The values of density and volume per atom in the table come from PET-OMAD-S calculations in UPET 0.3.1 on 17 crystals that contain oxygen.

```
crystal  structure  density (g/cm³)  volume per atom (Å³)
Hf3NbO8       Pmm2             9.80                10.680
KIr4O8        I4/m             9.93                12.040
GaBiO3         R3c             9.01                12.044
OsO3     ReO3 type             7.64                12.953
KTaO3         Cmmm             6.69                13.300
CaZn3O4       Amm2             4.61                13.522
ReW3O12       Amm2             7.05                13.694
W2MoO9       P-3m1             6.12                13.733
Sr3V2O8       R-3m             4.56                13.802
AuAsO2        R-3m             8.84                14.264
NbInO2        R-3m             6.70                14.849
YTaO4         C2/m             6.12                15.091
LuAgO2        R-3m             8.53                15.314
AlAsO4         I-4             2.78                16.519
SiGeO4        P6_3             2.74                16.644
La2O3          R-3             5.73                18.893
Sr4P2O      I4/mmm             3.97                25.604
```

The volume per atom reaches its maximum for Sr4P2O (25.604 Å³) and its minimum for Hf3NbO8 (10.680 Å³). A higher density tends to go with a smaller volume per atom in this set. LuAgO2 and CaZn3O4 run against this tendency: LuAgO2 has the higher density of the two (8.53 g/cm³ against 4.61 g/cm³), yet its volume per atom, 15.314 Å³, is larger than that of CaZn3O4, 13.522 Å³. LuAgO2 is the denser of the two although it has the larger volume per atom. The reason is that its atoms are heavier on average, with a mean atomic mass of 79 u against 38 u for CaZn3O4. The tendency also fails for AuAsO2 and KTaO3. Here AuAsO2 reaches 8.84 g/cm³ in density against 6.69 g/cm³ for KTaO3, so its density is higher, yet its volume per atom is larger, with 14.264 Å³ against 13.300 Å³. AuAsO2 has more volume per atom than KTaO3, yet it is denser. Its atoms weigh 76 u on average, compared with 54 u for KTaO3, and this accounts for the difference.